Data on sheets that contain chlorine: energy above the bulk, mean nearest-neighbour distance, ionisation energy and band gap

Below are the energy above the bulk, mean nearest-neighbour distance, ionisation energy and band gap of 6 sheets that contain chlorine. All values come from r2SCAN+D3(BJ) calculations run in the unnamed plane-wave code.

```
crystal               form  energy above the bulk (J/m²)  mean nearest-neighbour distance (Å)  ionisation energy (eV)  band gap (eV)
CuCl2             3 layers                          0.23                                 2.28                    7.09           0.73
Zr2TiSnN4Cl4      2 layers                          0.25                                 2.20                    6.83           1.75
NaNbCl6           2 layers                          0.23                                 2.41                    7.97           2.59
GaTeCl            2 layers                          0.25                                 2.33                    6.82           2.63
CaCl2O4       single layer                          0.32                                 1.70                    5.08           3.50
AlCl3             4 layers                          0.20                                 2.32                    8.14           5.94
```

Of all entries, AlCl3 has the highest ionisation energy (8.14 eV) and CaCl2O4 the lowest (5.08 eV). Where the ionisation energy is higher, the energy above the bulk is mostly lower.